# Point defects in crystals that contain magnesium: change in volume per atom and distance to the site's neighbours

For 12 point defects in crystals that contain magnesium, we calculated the change in volume per atom and distance to the site's neighbours with PBE, using VASP, and collect the results here.

```
crystal      crystal structure                      defect  change in volume (%)  mean distance to neighbours (Å)
MgZnSe2                    R3m  Li-doped, cell of 28 atoms                -0.958                             2.51
MgZn2CdO4                   Pm                    12.5% Cu                -0.133                             2.05
Mg2Hg2Te3Se               Pmm2                    16.7% Sb                -0.157                             2.79
Mg3Zn2CdO6                P3m1  Fe-doped, cell of 36 atoms                 0.227                             1.99
Mg2Cd4Se3S3              P-3m1                    8.33% Ag                -0.465                             2.82
Mg2ZnO3                   Immm  In-doped, cell of 30 atoms                 4.286                             2.24
Mg5ZnO6                   C2/m                     16.7% N                 1.615                             2.17
MgZnCdO3                  Imm2  Sb-doped, cell of 30 atoms                 1.206                             2.16
Mg4ZrN4                  P-43m  Li-doped, cell of 36 atoms                -1.010                             2.15
MgCdSn2Se4                Cmmm                    6.25% Cl                 1.528                             3.08
Mg2Sc                 I4_1/amd                    12.5% In                 0.520                             3.38
MgZn3O4                   P3m1                    8.33% In                 2.630                             2.12
```

Of all entries, In-doped Mg2ZnO3 has the largest change in volume per atom, at 4.286 %, and Li-doped Mg4ZrN4 the smallest, at -1.010 %. Within this set, distance to the site's neighbours and change in volume per atom appear unrelated. The 6 crystals that contain oxygen have a mean change in volume per atom of 1.638 %, the others -0.090 %.